# Crystals of space group C2 that contain oxygen: formation energy and band gap

For 15 crystals of space group C2 that contain oxygen we ran r2SCAN calculations in GPAW. The table shows the resulting formation energy and band gap. Unlike the other columns, the mean atomic mass is taken from the formula and not from the calculations.

| crystal | formation energy (eV/atom) | mean atomic mass (u) | band gap (eV) |
|---|---|---|---|
| LuYTa2O8 | -3.54 | 62.8 | 4.586 |
| Y2TaNbO8 | -3.53 | 48.3 | 4.142 |
| YScSi2O7 | -3.44 | 27.5 | 5.323 |
| LaTa2AlO8 | -3.17 | 54.6 | 3.941 |
| TiSi2O6 | -3.00 | 22.2 | 4.823 |
| YInSi2O7 | -2.96 | 33.8 | 4.400 |
| HfWO5 | -2.87 | 63.2 | 2.846 |
| TiWO5 | -2.69 | 44.5 | 2.554 |
| TiGe2O6 | -2.21 | 32.1 | 4.827 |
| Ta2Pb3O8 | -2.18 | 85.5 | 3.450 |
| SiSn3O8 | -1.96 | 42.7 | 2.032 |
| MgZn2CdO4 | -1.78 | 41.4 | 1.353 |
| TiC3O8 | -1.47 | 17.7 | 2.967 |
| In3Cu5O4 | -0.49 | 60.5 | 0.000 |
| Al5BO | -0.43 | 23.1 | 0.000 |

Crystals with a higher formation energy tend to have a smaller band gap, though not in every case. Not every pair follows this. For TiGe2O6 the formation energy is -2.21 eV/atom and the band gap is 4.827 eV. For LaTa2AlO8 they are -3.17 eV/atom and 3.941 eV. So the higher formation energy here comes with the larger band gap.